**Computed band gaps of selected crystals that contain aluminium**

Values of band gaps were computed with PBEsol+D3(BJ) in Quantum ESPRESSO for 12 crystals that contain aluminium. They are listed below. The geometries were taken from earlier relaxations with PBEsol. The mean atomic mass depends only on the formula and is therefore not a calculated result.

```
crystal,structure,band gap (eV),mean atomic mass (u)
AlAuHgO4,R3m,0.00,70
Al3InAs3N,Cm,0.43,54
AlGa2InSe6,Cm,0.46,76
Al3GaSbAs3,Pmm2,0.78,62
Al2CuAgSe4,I-4,0.88,68
AlB4P4N,R3m,0.97,21
Al4Sb3As,I-42m,0.98,69
GaAl3As4,R3m,1.15,56
AlGa2InO6,Cm,2.28,38
CdAl2O4,spinel,2.71,33
AlGa3O6,R3,3.35,33
AlGaO3,R3c,3.93,29
```

There is a tendency for the band gap to be smaller in crystals whose mean atomic mass is higher. One exception is Al4Sb3As. Its mean atomic mass is higher than that of Al3InAs3N (69 u against 54 u), but its band gap, 0.98 eV, is larger than that of Al3InAs3N, 0.43 eV. Of all crystals in the table, AlGaO3 has the largest band gap, at 3.93 eV. AlAuHgO4 has the smallest, at 0.00 eV.